All the values in the table below come from calculations, not measurements: optB88-vdW in CP2K was used to work out the lattice parameter c, shear modulus and Poisson's ratio of 8 crystals of the CdI2 type.

| crystal | c (Å) | shear modulus (GPa) | Poisson's ratio |
|---|---|---|---|
| PtS2 | 5.04 | 38.18 | 0.2127 |
| SnSe2 | 6.11 | 16.84 | 0.2734 |
| SiSe2 | 6.19 | 24.43 | 0.2399 |
| HfS2 | 5.78 | 26.76 | 0.2276 |
| SiO2 | 4.38 | 56.82 | 0.2688 |
| SiS2 | 5.81 | 32.75 | 0.2249 |
| TiSe2 | 6.13 | 22.15 | 0.2413 |
| SnS2 | 5.78 | 22.27 | 0.2502 |

As a rule, crystals with a higher shear modulus have a smaller lattice parameter c, though there are exceptions. Compare SiSe2 with SnSe2. Although SiSe2 has the higher shear modulus of the two (24.43 GPa and 16.84 GPa), its lattice parameter c of 6.19 Å is larger than the 6.11 Å of SnSe2.